Fermi velocity and density of states near the Fermi level computed for a set of crystals that contain indium

The values of Fermi velocity and density of states near the Fermi level shown here for 8 crystals that contain indium were obtained from calculations with rVV10, run in VASP 6.6.1. The mean atomic mass is not a result of the calculations, but follows directly from the chemical formula.

| crystal | mean Fermi velocity (×10⁵ m/s) | mean atomic mass (u) | DOS within 0.2 eV of the Fermi level (states/eV per atom) |
|---|---|---|---|
| InCu2Au (F-43m) | 12.5 | 110 | 0.28 |
| GaInAsN (R3m) | 8.4 | 68 | 0.24 |
| InAgPCl (P-6m2) | 5.2 | 72 | 0.53 |
| InSnPBr (R3m) | 4.9 | 86 | 0.46 |
| ZrIn (P4/nmm) | 3.0 | 103 | 1.34 |
| La3In (Cu3Au type) | 2.7 | 133 | 1.43 |
| InAuO2 (P4/mmm) | 2.5 | 86 | 0.49 |
| InCo2Ni (I4/mmm) | 2.2 | 73 | 1.33 |

There is a general tendency for a higher Fermi velocity to go with a lower density of states near the Fermi level. The comparison of ZrIn with InAuO2 runs against the tendency: the Fermi velocity of ZrIn is higher (3.0 ×10⁵ m/s against 2.5 ×10⁵ m/s), whereas its density of states near the Fermi level is higher (1.34 states/eV per atom against 0.49 states/eV per atom).

The comparison of La3In with InCo2Ni also runs against the tendency. The Fermi velocity of La3In is higher (2.7 ×10⁵ m/s versus 2.2 ×10⁵ m/s), but its density of states near the Fermi level is higher (1.43 states/eV per atom versus 1.33 states/eV per atom). In density of states near the Fermi level, the table spans from GaInAsN, at 0.24 states/eV per atom, up to La3In, at 1.43 states/eV per atom.